The 7 crystals with the rutile structure in the table below were calculated with PET-OMat-S+D3(BJ) in UPET, and for each we give the maximum zone-centre phonon frequency without LO shift, lattice parameter c and minimum optical phonon frequency.

```
crystal  max. phonon at Γ, no LO shift (cm⁻¹)   c (Å)  min. optical phonon at Γ (cm⁻¹)
SiS2                                   524.90  3.3420                              -61
SiSe2                                  390.35  3.5894                             -112
HgF2                                   449.74  4.0676                               32
ZnF2                                   502.47  3.1769                              -35
MgF2                                   507.38  3.0786                              -39
HfSe2                                  249.36  3.7905                              -29
SnSe2                                  202.28  4.0374                              -65
```

The lattice parameter c ranges from 3.0786 Å for MgF2 to 4.0676 Å for HgF2. The lattice parameter c and the maximum zone-centre phonon frequency without LO shift largely run against each other here: a larger lattice parameter c usually comes with a lower maximum zone-centre phonon frequency without LO shift. The trend does not hold for HgF2 and HfSe2. Although the lattice parameter c of HgF2 is larger (4.0676 Å versus 3.7905 Å), its maximum zone-centre phonon frequency without LO shift (449.74 cm⁻¹) is higher than that of HfSe2 (249.36 cm⁻¹). HgF2 and SnSe2 have almost the same lattice parameter c (4.0676 Å and 4.0374 Å) but a clearly different maximum zone-centre phonon frequency without LO shift: 449.74 cm⁻¹ against 202.28 cm⁻¹. The phonon frequencies in the table follow the usual convention, with imaginary frequencies given a negative sign. A structure with such a frequency is not stable in this form.